Calculation record: mean nearest-neighbour distance, density and formation energy of crystals that contain carbon

The table lists the calculated mean nearest-neighbour distance, density and formation energy of 8 crystals that contain carbon. All values were obtained with PBEsol in CP2K.

\begin{tabular}{lrrrr}
\hline
crystal & structure & mean nearest-neighbour distance (Å) & density (g/cm³) & formation energy (eV/atom) \\
\hline
HfSiSnC & P3m1 & 2.2786 & 7.402 & 0.6787 \\
Ti6AlSnC2 & Fm-3m & 2.2654 & 5.179 & -0.6429 \\
TiMoC & P3m1 & 2.1064 & 6.954 & -0.5189 \\
HfSiC2 & P3m1 & 1.9440 & 7.430 & -0.1029 \\
NaLi3C2O6 & P-3m1 & 1.6480 & 2.071 & -1.7201 \\
Si3C7 & R3m & 1.6448 & 3.215 & 0.3387 \\
Li2CO3 & P6\_3/mmc & 1.6179 & 2.126 & -1.7684 \\
CaMnC2O6 & R-3 & 1.4929 & 3.194 & -1.9004 \\
\hline
\end{tabular}

- The mean nearest-neighbour distance ranges from 1.4929 Å for CaMnC2O6 to 2.2786 Å for HfSiSnC.
- As a tendency, the crystals with the higher densities also have the larger mean nearest-neighbour distances.
- HfSiC2 and Ti6AlSnC2 depart from this tendency. The density of HfSiC2 is higher (7.430 g/cm³ against 5.179 g/cm³), but its mean nearest-neighbour distance is smaller (1.9440 Å against 2.2654 Å).
- A further exception concerns CaMnC2O6 and NaLi3C2O6: CaMnC2O6 has the higher density (3.194 g/cm³ against 2.071 g/cm³), yet its mean nearest-neighbour distance is smaller (1.4929 Å against 1.6480 Å).